For 6 crystals that contain selenium, we calculated band gap and effective hole mass with LDA, using SIESTA. The results are given in the following table. These calculations start from structures that had previously been relaxed with PBE+D3(BJ). The mean atomic mass requires no calculation of the crystal. It is obtained from the formula alone.

\begin{tabular}{lrrrr}
\hline
crystal & structure & band gap (eV) & mean atomic mass (u) & hole mass (mₑ) \\
\hline
Ga4SeS3 & P3m1 & 1.17 & 56.76 & 0.309 \\
Ga2SeS & P3m1 & 0.89 & 62.62 & 0.260 \\
WMo3Se4S4 & Cm & 0.72 & 76.32 & 0.801 \\
WMoSeS3 & Cm & 0.71 & 75.82 & 0.716 \\
PtSn2SeS5 & P3m1 & 0.33 & 74.64 & 1.010 \\
ZrSn2Se5S & P3m1 & 0.30 & 83.95 & 0.512 \\
\hline
\end{tabular}

When the crystals are compared pairwise, the one with the higher mean atomic mass mostly has the smaller band gap. Against this trend, WMo3Se4S4 has a higher mean atomic mass than PtSn2SeS5 (76.32 u versus 74.64 u), and still the band gap of WMo3Se4S4 is larger: 0.72 eV against 0.33 eV. The largest band gap in the table belongs to Ga4SeS3, at 1.17 eV, and the smallest to ZrSn2Se5S, at 0.30 eV.

It is common for LDA to give band gaps that are smaller than those measured. It should be kept in mind that these calculations do not establish whether each crystal can actually be made. Some are known only as computed structures.